Mean nearest-neighbour distance and degree of spin polarisation near the Fermi level of crystals of two elements from calculation

We calculated the mean nearest-neighbour distance and degree of spin polarisation near the Fermi level of 10 crystals of two elements with r2SCAN in VASP 6.6.1, and the table collects the results.

| crystal | structure | mean nearest-neighbour distance (Å) | degree of spin polarisation (%) |
|---|---|---|---|
| FeGe | NiAs type | 2.44 | 24.1 |
| Co3Cu | P-6m2 | 2.46 | 69.2 |
| GdN | rock salt | 2.49 | 100.0 |
| PrN | rock salt | 2.53 | 96.5 |
| CoCu8 | I4/mmm | 2.53 | 9.8 |
| Fe3Si | Cu3Au type | 2.54 | 1.1 |
| ScNi3 | Cu3Au type | 2.60 | 73.9 |
| Mn3Si | Cu3Au type | 2.61 | 11.4 |
| VPt | CsCl type | 2.70 | 48.3 |
| HoS | rock salt | 2.76 | 82.3 |

In this table, the mean nearest-neighbour distance and the degree of spin polarisation near the Fermi level show no clear relation. PrN and Fe3Si have nearly the same mean nearest-neighbour distance, 2.53 Å and 2.54 Å, but clearly different degrees of spin polarisation near the Fermi level, 96.5 % and 1.1 %.